This table covers 11 crystals of space group I4/mcm. For each crystal it gives shear modulus, formation energy, volume per atom and elastic constant C12, as calculated with PET-OMat-S in UPET.

| crystal | shear modulus (GPa) | formation energy (eV/atom) | volume per atom (Å³) | C12 (GPa) |
|---|---|---|---|---|
| InTlTe2 | 7.73 | -0.386 | 34.9 | 15 |
| KPb2Br5 | 7.33 | -1.273 | 33.9 | 16 |
| GaTlTe2 | 10.93 | -0.381 | 32.5 | 13 |
| TlSe | 7.67 | -0.286 | 30.4 | 13 |
| Tl2Pt | 17.63 | -0.070 | 23.5 | 49 |
| In2Pt | 24.71 | -0.387 | 21.1 | 73 |
| Ta2Ni | 71.03 | -0.238 | 15.6 | 168 |
| VMo4Si2Ge | 109.66 | -0.346 | 14.4 | 157 |
| Ta5SiB2 | 174.00 | -0.669 | 14.1 | 111 |
| CoMo2 | 92.62 | -0.003 | 14.0 | 201 |
| CuIr2 | 47.74 | 0.400 | 13.9 | 217 |

Averaged over the 4 crystals that contain thallium, the elastic constant C12 is 22 GPa. Averaged over the others, it is 135 GPa. Where the elastic constant C12 is higher, the volume per atom is usually smaller. Compare KPb2Br5 with TlSe. The elastic constant C12 of KPb2Br5 is higher: 16 GPa against 13 GPa. The volume per atom of KPb2Br5 is larger: 33.9 Å³ against 30.4 Å³.